Crystals of space group R3 that contain oxygen: band gaps

The band gaps below are computed values. We got them with HSE06 in VASP, for 14 crystals of space group R3 that contain oxygen. The structures weren't relaxed with the same method. That was done beforehand with PBE. The mean atomic mass isn't a calculated result. It follows straight from the formula.

| crystal | band gap (eV) | mean atomic mass (u) |
|---|---|---|
| GaIn2BiO6 | 3.14 | 60.43 |
| Sc3InO6 | 5.42 | 34.57 |
| Ga2InBiO6 | 3.09 | 55.92 |
| Sc3GaO6 | 6.07 | 30.06 |
| AlFe2BiO6 | 2.61 | 44.36 |
| Lu4Al3GaO12 | 5.58 | 52.13 |
| LaSc3O6 | 5.99 | 36.98 |
| AlGaIn2O6 | 3.55 | 42.23 |
| Sc3AlO6 | 6.22 | 25.78 |
| Lu4AlGa3O12 | 4.99 | 56.40 |
| Na2TaNbO6 | 4.05 | 41.58 |
| Cr2InBiO6 | 2.86 | 52.38 |
| AlRuBi2O6 | 0.00 | 64.20 |
| CaSc2TiO6 | 5.06 | 27.39 |

Which crystal has the largest band gap? That's Sc3AlO6, at 6.22 eV. The smallest belongs to AlRuBi2O6, at 0.00 eV. Now compare the band gap with the mean atomic mass. A larger band gap mostly comes with a lower mean atomic mass. The trend isn't perfect. Compare Lu4AlGa3O12 with AlFe2BiO6. Band gap: 4.99 eV and 2.61 eV. Mean atomic mass: 56.40 u and 44.36 u. So Lu4AlGa3O12 has the larger band gap, but its mean atomic mass is higher. Now group them. Crystals that contain bismuth: 5 of them, mean band gap 2.34 eV. All the others: mean band gap 5.21 eV. Look at Sc3AlO6 6.22 eV, Sc3GaO6 6.07 eV, Sc3InO6 5.42 eV. One element walking down its group. The band gap keeps going down.